## Calculated formation energy, net spin moment per atom and band gap on the k-point mesh of crystals that contain lanthanum

Calculations with PBE+U in VASP 6.6.1 provided the formation energy, net spin moment per atom and band gap on the k-point mesh of 9 crystals that contain lanthanum, which are summarized in the table below. Zero stands for any gap under 0.1 eV. Note on the table: the mean atomic mass follows from the formula and is not an output of the calculations.

```
crystal      structure  formation energy (eV/atom)  mean atomic mass (u)  net moment per atom (μB)  gap on the k-point mesh (eV)
La3Eu3Al22          Cm                      -0.320                 52.36                       0.8                           0.0
LaGd2Co2           R-3                      -0.074                114.26                       2.9                           0.0
Ba2LaCo3O7          P1                      -2.335                 54.03                       0.6                           0.0
La3CrReO9          P-1                      -3.080                 57.07                       0.0                           0.9
BaLaCoO4          Aea2                      -2.734                 57.02                       0.0                           1.2
La3HfNi5O14       P321                      -2.232                 48.38                       0.1                           1.4
La2VCoO6        P2_1/c                      -3.027                 48.37                       0.4                           1.6
La4NiO7           C2/m                      -3.363                 60.53                       0.0                           2.6
La3ZrFe5O14       P321                      -2.706                 43.96                       0.2                           2.9
```

When the crystals are compared pairwise, the one with the larger net spin moment per atom mostly has the higher formation energy too. An exception is found in La2VCoO6 and La3HfNi5O14. The net spin moment per atom is 0.4 μB for La2VCoO6 and 0.1 μB for La3HfNi5O14, so La2VCoO6 has the larger net spin moment per atom, while its formation energy, -3.027 eV/atom, is lower than that of La3HfNi5O14, -2.232 eV/atom.